**Table of electronic permittivity and band gap for crystals that contain sulfur**

For 9 crystals that contain sulfur, the electronic permittivity and band gap were calculated in VASP 6.6.1 with HLE16, and the table collects the results. The structures had been relaxed beforehand with r2SCAN. The mean atomic mass was derived from the formula rather than computed.

| crystal | mean atomic mass (u) | electronic relative permittivity | band gap (eV) |
|---|---|---|---|
| LiGaSeS (I2_12_12_1) | 46.92 | 4.270 | 3.38 |
| BeS (zinc blende) | 20.54 | 4.493 | 4.62 |
| MgS (NiAs type) | 28.18 | 4.530 | 4.26 |
| Zn3CdSeS3 (P3m1) | 60.46 | 4.550 | 2.79 |
| Mg6SeS5 (P-62m) | 32.09 | 4.674 | 3.97 |
| Mg3SeS2 (Cmcm) | 36.00 | 4.821 | 3.77 |
| Zn3HgSeS3 (P3m1) | 71.49 | 5.061 | 2.07 |
| Mg6Se5S (P-62m) | 47.73 | 5.268 | 3.09 |
| Ba2HfS4 (I4/mmm) | 83.06 | 5.699 | 1.11 |

At the top of the range in electronic permittivity stood Ba2HfS4 with 5.699, and at the bottom LiGaSeS with 4.270. Where the band gap was larger, the electronic permittivity was usually lower.

One exception was MgS: its band gap was larger than that of LiGaSeS (4.26 eV against 3.38 eV), yet its electronic permittivity was higher (4.530 against 4.270). Mg3SeS2 and Zn3CdSeS3 likewise departed from the tendency. With 3.77 eV, Mg3SeS2 had a larger band gap than Zn3CdSeS3, which had 2.79 eV, but the electronic permittivity of Mg3SeS2 (4.821) was higher than that of Zn3CdSeS3 (4.550). The calculations gave no answer on whether each of these crystals can be made. Some have been described only on paper.